## Calculated longitudinal speed of sound, volume per atom and Poisson's ratio for crystals that contain lutetium

The table below lists the longitudinal speed of sound, volume per atom and Poisson's ratio of 11 crystals that contain lutetium, all calculated with LDA in GPAW.

```
crystal                longitudinal speed of sound (km/s)  volume per atom (Å³)  Poisson's ratio
LuB2 (P6/mmm)                                       6.684                  10.6           0.1342
LuZn (CsCl type)                                    3.668                  19.3           0.2824
LuPdSb (half-Heusler)                               4.216                  21.5           0.2978
LuZnSn (half-Heusler)                               3.575                  21.2           0.3172
LuPd3 (Cu3Au type)                                  4.558                  15.7           0.3186
LuTiRu2 (Heusler)                                   5.122                  15.4           0.3238
Lu2VPO8 (I-4m2)                                     6.201                  11.7           0.3244
LuBSe3 (R-3c)                                       4.042                  22.8           0.3270
LuYV2O8 (I-4m2)                                     6.484                  12.4           0.3379
LaLuV2O8 (I-4m2)                                    5.975                  13.3           0.3539
LuHgSn (half-Heusler)                               2.601                  25.0           0.4820
```

A first guess might be that volume per atom and Poisson's ratio go together, but in this table they show no clear relation. The highest Poisson's ratio belongs to LuHgSn, at 0.4820. At the other end sits LuB2, whose Poisson's ratio of 0.1342 is the lowest in the table.